Crystals with the fluorite structure that contain hydrogen compared by density and volume per atom

The rows hold 6 crystals with the fluorite structure that contain hydrogen. Their density and volume per atom are calculated values, obtained with PBEsol in the unnamed code. The mean atomic masses need no calculation. The formulas fix them.

| crystal | density (g/cm³) | volume per atom (Å³) | mean atomic mass (u) |
|---|---|---|---|
| LuH2 | 9.64 | 10.16 | 59.00 |
| SbH2 | 5.83 | 11.74 | 41.26 |
| NbH2 | 6.82 | 7.70 | 31.64 |
| GaH2 | 4.46 | 8.91 | 23.91 |
| VH2 | 4.85 | 6.04 | 17.65 |
| MgH2 | 1.65 | 8.81 | 8.77 |

At the top for volume per atom stands SbH2, with 11.74 Å³. At the bottom stands VH2, with 6.04 Å³. Crystals with a larger volume per atom tend to have a higher mean atomic mass. Compare SbH2 with LuH2. The volume per atom is 11.74 Å³ for SbH2 and 10.16 Å³ for LuH2. The mean atomic mass is 41.26 u and 59.00 u. So SbH2 has the larger volume per atom and yet the lower mean atomic mass.